## Results for crystals that contain magnesium: transverse speed of sound and Poisson's ratio

This table holds calculated transverse speed of sound and Poisson's ratio for 16 crystals that contain magnesium. The calculations used SevenNet-0 and were run in SevenNet 0.13.0.

```json
[
  {"crystal": "Li2MgSnSe4", "structure": "Pc", "transverse speed of sound (km/s)": 1.67, "Poisson's ratio": 0.33},
  {"crystal": "Li2MgAg", "structure": "Pmma", "transverse speed of sound (km/s)": 1.81, "Poisson's ratio": 0.34},
  {"crystal": "Mg2Ni2Sn", "structure": "P4/mbm", "transverse speed of sound (km/s)": 1.93, "Poisson's ratio": 0.39},
  {"crystal": "Mg3Cd5O8", "structure": "Pm", "transverse speed of sound (km/s)": 2.24, "Poisson's ratio": 0.38},
  {"crystal": "MgHfO3", "structure": "C2/m", "transverse speed of sound (km/s)": 2.38, "Poisson's ratio": 0.34},
  {"crystal": "Mg4Te2SeS", "structure": "C2/m", "transverse speed of sound (km/s)": 2.46, "Poisson's ratio": 0.30},
  {"crystal": "Mg2Ge", "structure": "antifluorite", "transverse speed of sound (km/s)": 2.57, "Poisson's ratio": 0.32},
  {"crystal": "Mg3ZnSe4", "structure": "Pm-3m", "transverse speed of sound (km/s)": 2.67, "Poisson's ratio": 0.29},
  {"crystal": "Mg5Se2S3", "structure": "Cm", "transverse speed of sound (km/s)": 2.78, "Poisson's ratio": 0.33},
  {"crystal": "MgZnSn2O6", "structure": "R3", "transverse speed of sound (km/s)": 2.93, "Poisson's ratio": 0.34},
  {"crystal": "MgBe8CdCu2", "structure": "P-4m2", "transverse speed of sound (km/s)": 3.05, "Poisson's ratio": 0.34},
  {"crystal": "MgS", "structure": "wurtzite", "transverse speed of sound (km/s)": 3.22, "Poisson's ratio": 0.32},
  {"crystal": "Mg2TaN3", "structure": "C2/m", "transverse speed of sound (km/s)": 3.40, "Poisson's ratio": 0.30},
  {"crystal": "Mg4HfTiO8", "structure": "P222_1", "transverse speed of sound (km/s)": 3.71, "Poisson's ratio": 0.30},
  {"crystal": "Mg3SO2", "structure": "P-3m1", "transverse speed of sound (km/s)": 4.14, "Poisson's ratio": 0.26},
  {"crystal": "Mg2SiGeN4", "structure": "Pc", "transverse speed of sound (km/s)": 4.72, "Poisson's ratio": 0.28}
]
```

In this set, Mg2SiGeN4 has the highest transverse speed of sound and Li2MgSnSe4 the lowest transverse speed of sound, with values of 4.72 km/s and 1.67 km/s. Crystals with a higher transverse speed of sound mostly have a lower Poisson's ratio. An exception to this is MgBe8CdCu2. Its transverse speed of sound (3.05 km/s) is higher than that of Mg4Te2SeS (2.46 km/s), yet its Poisson's ratio (0.34) is higher than the 0.30 of Mg4Te2SeS. The same kind of exception appears when I compare MgS with Mg3ZnSe4. The transverse speed of sound of MgS is 3.22 km/s and that of Mg3ZnSe4 is 2.67 km/s, so MgS has the higher transverse speed of sound. Even so, the Poisson's ratio of MgS (0.32) is higher than that of Mg3ZnSe4 (0.29). Crystals that contain tin (3 of them) average 2.18 km/s in transverse speed of sound, while the others average 3.01 km/s.

Not all of these crystals are known to be makeable, and some exist only on paper. Calculations like these do not settle that.